Calculated mean nearest-neighbour distance and elastic constant C12 of crystals of four elements

The table lists the mean nearest-neighbour distance and elastic constant C12 of 9 crystals of four elements, calculated with MACE-MPA-0 in MACE.

| crystal | structure | mean nearest-neighbour distance (Å) | C12 (GPa) |
|---|---|---|---|
| TaCo3Ru3Mo | P4mm | 2.6160 | 185 |
| Fe4CoNi2Cu | P4/mmm | 2.5118 | 63 |
| CaCoNiP2 | I-4m2 | 2.4039 | 41 |
| Hf2Ti2CN | I-4m2 | 2.1449 | 127 |
| SrCaRu2O6 | Fm-3m | 2.1436 | 140 |
| V3Mn3Ga2N2 | P-4m2 | 2.1074 | 83 |
| Zr2HfSiO8 | I-4m2 | 1.8546 | 283 |
| Al2B4PN5 | P3m1 | 1.6686 | 166 |
| TlCuC2O6 | R-3 | 1.5005 | 101 |

Values of the elastic constant C12 range from 41 GPa for CaCoNiP2 to 283 GPa for Zr2HfSiO8. No clear relation between the elastic constant C12 and the mean nearest-neighbour distance is found in this table. If the table is divided, the 3 crystals that contain oxygen give a mean elastic constant C12 of 175 GPa, and the others give 111 GPa.